# A survey of crystals that contain oxygen: computed minimum direct gap and effective hole mass

For 13 crystals that contain oxygen, the minimum direct gap and effective hole mass listed in the table are results of calculations carried out with VASP at the rSCAN level.

| crystal | structure | minimum direct gap (eV) | hole mass (mₑ) |
|---|---|---|---|
| ZnO | zinc blende | 1.136 | 0.50 |
| AlGaAg2O4 | C2/m | 1.682 | 1.13 |
| HfTiPb2O6 | P4/mmm | 1.963 | 0.46 |
| ZrTiO4 | R-3m | 2.126 | 0.73 |
| CsO | Immm | 2.172 | 1.70 |
| Tl3AsO3 | R3m | 2.239 | 1.03 |
| YAlO3 | R3m | 3.033 | 3.51 |
| Si2GeSnO8 | Pmmm | 3.212 | 1.44 |
| Ba2ZrSnO6 | P4/mmm | 3.280 | 1.41 |
| Zr2SnPb3O9 | Amm2 | 3.366 | 0.82 |
| ScTa2AlO8 | P2 | 4.299 | 1.90 |
| BaHf2PbO6 | Amm2 | 4.427 | 1.63 |
| Ba2LaSbO6 | R-3 | 4.870 | 7.38 |

Of the crystals in the table, Ba2LaSbO6 has the largest effective hole mass, at 7.38 mₑ, while HfTiPb2O6 has the smallest, at 0.46 mₑ. In most of these crystals a larger minimum direct gap is matched by a larger effective hole mass, although this holds as a tendency rather than a rule. One pair that goes against it is Zr2SnPb3O9 and CsO. Although Zr2SnPb3O9 has the larger minimum direct gap, 3.366 eV compared with 2.172 eV, its effective hole mass of 0.82 mₑ is smaller than the 1.70 mₑ of CsO. Another case runs against the tendency. Although the minimum direct gap of BaHf2PbO6 (4.427 eV) is larger than that of YAlO3 (3.033 eV), its effective hole mass, at 1.63 mₑ, is smaller than the 3.51 mₑ found for YAlO3. Averaged over the 3 crystals that contain barium, the effective hole mass is 3.47 mₑ, while the other crystals average 1.32 mₑ.